The table gives maximum zone-centre phonon frequency without LO shift and formation energy of 11 crystals that contain rubidium. These are calculated values, obtained with PET-MAD-S 1.6 in UPET. Mean atomic mass is included for reference. It is derived from the formula alone.

```
crystal      structure  max. phonon at Γ, no LO shift (cm⁻¹)  mean atomic mass (u)  formation energy (eV/atom)
RbY2CuS4          Cmcm                                 329.3                    57                      -1.963
Rb2CdPbF6       P4/mmm                                 434.1                    60                      -2.686
Rb3Na2Br5       I4/mmm                                 157.5                    70                      -1.950
RbAsTe2         P4/mbm                                 181.1                   104                      -0.338
RbYCdN2          P-4m2                                 409.1                    63                      -0.481
Rb2Sn2H5Br      P4/mmm                                1129.4                    49                      -0.145
Rb2Pd3Te4         Fddd                                 199.4                   111                      -0.732
RbTlPb2I6       P4/mmm                                 126.9                   147                      -1.003
CsRbPb2I6       P4/mmm                                 122.9                   139                      -1.282
RbScF4          P4/mbm                                 595.8                    34                      -3.903
CsRbLiInCl6      F-43m                                 289.5                    55                      -1.953
```

Rb2Sn2H5Br has the highest maximum zone-centre phonon frequency without LO shift in the table, at 1129.4 cm⁻¹. CsRbPb2I6 has the lowest, at 122.9 cm⁻¹. Crystals with a higher maximum zone-centre phonon frequency without LO shift mostly have a lower mean atomic mass. An exception: Rb2CdPbF6 has a higher maximum zone-centre phonon frequency without LO shift than CsRbLiInCl6 (434.1 cm⁻¹, 289.5 cm⁻¹), but a higher mean atomic mass (60 u, 55 u).